Calculated band gaps of crystals that contain platinum

For 12 crystals that contain platinum, the band gaps were calculated with HSE06@PBE using GPAW 26.7.0. The results are collected in the following table. Structural relaxation was carried out separately, with PBEsol, before the present calculations. The column for mean atomic mass requires no calculation of the kind described above. It is determined by the formula.

| crystal | structure | mean atomic mass (u) | band gap (eV) |
|---|---|---|---|
| Ca4PtO6 | R-3c | 41.0 | 4.170 |
| CdPtF6 | R-3 | 52.7 | 4.357 |
| Ba2PtH6 | Cmce | 52.9 | 2.440 |
| Rb2PtF6 | P-3m1 | 53.3 | 4.820 |
| Rb4PdPtCl8 | I4/mmm | 66.2 | 3.114 |
| La2Pt2O7 | Fd-3m | 70.9 | 2.463 |
| NaPt2S3 | R-3m | 84.9 | 1.876 |
| PtP2 | Pa-3 | 85.7 | 1.670 |
| ZrPtSi | half-Heusler | 104.8 | 1.608 |
| PtS | P4_2/mmc | 113.6 | 1.581 |
| HfPtGe | half-Heusler | 148.7 | 1.386 |
| PtI2 | P2_1/c | 149.6 | 1.840 |

On the whole, the band gap is smaller where the mean atomic mass is higher, though the tendency is not strict. Rb2PtF6 and Ca4PtO6 run against this tendency. Rb2PtF6 has the higher mean atomic mass of the two (53.3 u against 41.0 u), yet its band gap is larger (4.820 eV against 4.170 eV). The largest band gap in the table belongs to Rb2PtF6, at 4.820 eV. The smallest belongs to HfPtGe, at 1.386 eV. With values of 52.9 u and 53.3 u, Ba2PtH6 and Rb2PtF6 hardly differ in mean atomic mass. Their band gap, however, is 2.440 eV and 4.820 eV respectively.